The following 10 films that contain oxygen were calculated with HSE06. The program was VASP 6.6.1. The table shows their minimum direct gap, ionisation energy and electron affinity. The structures used here come from an earlier relaxation with PBEsol.

```
crystal          crystal structure                    film  minimum direct gap (eV)  ionisation energy (eV)  electron affinity (eV)
SnO2(100)                   rutile                   9.5 Å                      3.2                   9.200                    6.15
Zr3S2O4(001)                     –   8 Å, S at the surface                      2.7                   7.257                    4.80
GaPO4(100)                     I-4                   7.4 Å                      5.0                   9.822                    4.80
ZnO(110)                 rock salt                   9.1 Å                      1.6                   6.138                    4.57
Zn3W3Se4O8(001)                  –  7 Å, Se at the surface                      1.2                   5.171                    4.47
TaNbO5(010)                     Cm                   9.6 Å                      3.6                   7.209                    3.68
MgZn3O4(11-20)                P3m1                   8.1 Å                      3.3                   6.972                    3.63
CeO2(111)                 fluorite                   6.2 Å                      3.6                   7.093                    3.56
NaTaO3(001)                   Pnma                   8.2 Å                      3.8                   7.298                    3.48
ZrHfO4(010)                     Pc                  15.7 Å                      5.3                   8.334                    3.03
```

Of all entries, ZrHfO4(010) has the largest minimum direct gap (5.3 eV). At the other end stands Zn3W3Se4O8(001), with 1.2 eV. On the whole, the ionisation energy is higher where the minimum direct gap is larger. This is a tendency, not a law.

Compare TaNbO5(010) and SnO2(100). The minimum direct gap of TaNbO5(010) is larger, at 3.6 eV against 3.2 eV. Yet its ionisation energy is lower: 7.209 eV against 9.200 eV. Another exception appears when MgZn3O4(11-20) is compared with Zr3S2O4(001). MgZn3O4(11-20) has a larger minimum direct gap (3.3 eV against 2.7 eV). Its ionisation energy is still lower (6.972 eV against 7.257 eV). Consider the 3 crystals that contain zinc. Their mean minimum direct gap is 2.0 eV. The remaining crystals average 3.9 eV.